In the following table, 9 crystals that contain phosphorus are compared by their volume per atom, effective electron mass and band gap. These values come from calculations with PW91 in SIESTA.

```
crystal,structure,volume per atom (Å³),electron mass (mₑ),band gap (eV)
NbPO5,P4/nmm,12.382,1.633,3.083
TaNbP2O10,P4mm,12.254,1.465,3.060
BPC2,P222_1,8.515,0.411,0.874
Mg3P2,P-3m1,20.106,0.340,1.252
AlP,zinc blende,21.187,0.325,1.620
LaZnPO,P4/nmm,18.370,0.248,0.698
Al7As2P3N2,Imm2,18.193,0.187,0.380
Al2In2AsP3,Cm,24.552,0.099,1.020
Al4In2As5P,Cm,25.112,0.085,1.109
```

On the whole, the effective electron mass tends to be smaller where the volume per atom is larger. An exception is NbPO5: its volume per atom is larger than that of BPC2 (12.382 Å³ against 8.515 Å³), yet its effective electron mass is larger (1.633 mₑ against 0.411 mₑ). The mean effective electron mass is 1.115 mₑ for the 3 crystals that contain oxygen and 0.241 mₑ for the others. The largest effective electron mass is found for NbPO5 and the smallest for Al4In2As5P, with values of 1.633 mₑ and 0.085 mₑ.

Whether all of these crystals can be made is not something these calculations can show. Some of them exist only on paper.